### Point defects in crystals that contain zirconium: gap between filled and empty levels and maximum atomic spin moment

The following table collects gap between filled and empty levels and maximum atomic spin moment for 17 point defects in crystals that contain zirconium. These are calculated values, obtained with PBEsol using the unnamed plane-wave code.

| crystal | crystal structure | defect | gap between filled and empty levels (eV) | max. spin moment of an atom (μB) |
|---|---|---|---|---|
| ZrTi3O8 | Pm | Ti interstitial, cell of 25 atoms | 0.000 | 0.64 |
| Zr3TiO8 | P-43m | 3.12% N | 0.000 | 0.39 |
| NaLaZr2O6 | Imm2 | La vacancy, cell of 39 atoms | 0.000 | 0.22 |
| BaZrO3 | cubic perovskite | Fe-doped, cell of 40 atoms | 0.000 | 3.13 |
| Ce2ZrS6 | P-3m1 | Zr vacancy, cell of 35 atoms | 0.000 | 0.33 |
| ZrHf3O8 | Pmm2 | Bi-doped, cell of 24 atoms | 0.000 | 0.12 |
| ZrHfO4 | P-42_1m | Zr vacancy, cell of 23 atoms | 0.033 | 0.58 |
| Zr2HfGeO8 | Pm | Ga-doped, cell of 24 atoms | 0.040 | 0.26 |
| ZrHf2TiO8 | I-4 | Ti vacancy, cell of 47 atoms | 0.089 | 0.58 |
| Ba2ZrHfO6 | P4/mmm | F interstitial, cell of 31 atoms | 0.149 | 0.49 |
| ZrSiO4 | I4_1/amd | H-doped, cell of 36 atoms | 0.161 | 0.19 |
| ZrZnN2 | P3m1 | Ge-doped, cell of 36 atoms | 0.165 | 0.23 |
| K2ZrSb2S6 | P-3 | S-on-Sb antisite, cell of 33 atoms | 0.281 | 0.17 |
| Zr2WMoO10 | Cm | 10% N | 0.395 | 0.40 |
| ZrO2 | P4_2/nmc | Ir-doped, cell of 48 atoms | 0.424 | 0.53 |
| ZrHfSiGeO8 | I-4 | Nb-doped, cell of 48 atoms | 0.821 | 0.50 |
| Mg2ZrO4 | I-42d | 6.25% N | 1.124 | 0.59 |

No clear connection between the maximum atomic spin moment and the gap between filled and empty levels can be seen among the crystals listed. The maximum atomic spin moment is almost the same for the Ti vacancy in ZrHf2TiO8 and Mg2ZrO4 with 6.25% N, at 0.58 μB and 0.59 μB. Their gaps between filled and empty levels, 0.089 eV and 1.124 eV, differ clearly.